For 12 crystals that contain titanium, the maximum atomic spin moment and degree of spin polarisation near the Fermi level given below were calculated with PBE in GPAW. The mean atomic mass requires no calculation, since the formula alone fixes it.

| crystal | max. spin moment of an atom (μB) | mean atomic mass (u) | degree of spin polarisation (%) |
|---|---|---|---|
| Ti2Al2Cu3Ag (Pm) | 0.1 | 56.0 | 5 |
| BaTiO2 (R3m) | 0.3 | 54.3 | 19 |
| Ti3Al2Cu (P2/m) | 0.3 | 43.5 | 9 |
| TiTaCo (P3m1) | 0.6 | 95.9 | 21 |
| TiTaO4 (I-4m2) | 0.6 | 48.8 | 89 |
| TiTaO4 (P-4m2) | 0.6 | 48.8 | 85 |
| BaTiAl4Au4 (P4mm) | 0.7 | 108.1 | 11 |
| Ti2CoCu (P4/mmm) | 0.8 | 54.6 | 10 |
| TiTe (rock salt) | 0.9 | 87.7 | 65 |
| TiNb3Co4 (P4/mmm) | 1.3 | 70.3 | 44 |
| TiCrSb (P-62m) | 2.2 | 73.9 | 7 |
| La2TiFeO6 (P4/mmm) | 2.7 | 47.8 | 38 |

The degree of spin polarisation near the Fermi level ranges from 5 % for Ti2Al2Cu3Ag to 89 % for TiTaO4 (I-4m2). Across the table, the maximum atomic spin moment varies without evident dependence on the degree of spin polarisation near the Fermi level.